Calculated Poisson's ratio, mean nearest-neighbour distance and lattice parameter c for crystals of the CdI2 type

Here you find 9 crystals of the CdI2 type, each with its Poisson's ratio, mean nearest-neighbour distance and lattice parameter c. These numbers come from rev-vdW-DF2 calculations run in CP2K 2026.2.

```
crystal	Poisson's ratio	mean nearest-neighbour distance (Å)	c (Å)
HfSe2	0.218	2.68	6.166
ZrO2	0.181	2.13	4.635
HfS2	0.218	2.54	5.811
SnSe2	0.269	2.78	6.060
SnS2	0.249	2.63	5.735
WSe2	0.255	2.57	6.612
TiS2	0.215	2.42	5.668
TaSe2	0.222	2.61	6.320
ZrS2	0.226	2.57	5.798
```

In most cases, the crystal with the higher Poisson's ratio also has the larger mean nearest-neighbour distance. An exception: WSe2 has a Poisson's ratio of 0.255 and HfSe2 one of 0.218, so the Poisson's ratio of WSe2 is higher. Even so, the mean nearest-neighbour distance of WSe2 (2.57 Å) is smaller than that of HfSe2 (2.68 Å). SnSe2 has the highest Poisson's ratio of all entries (0.269), while ZrO2 has the lowest (0.181). Along TiS2 0.215, ZrS2 0.226, HfS2 0.218, where one element is replaced by the next one down its group, the Poisson's ratio does not follow a single direction. The mean Poisson's ratio is 0.241 for the 4 crystals that contain selenium and 0.218 for all others.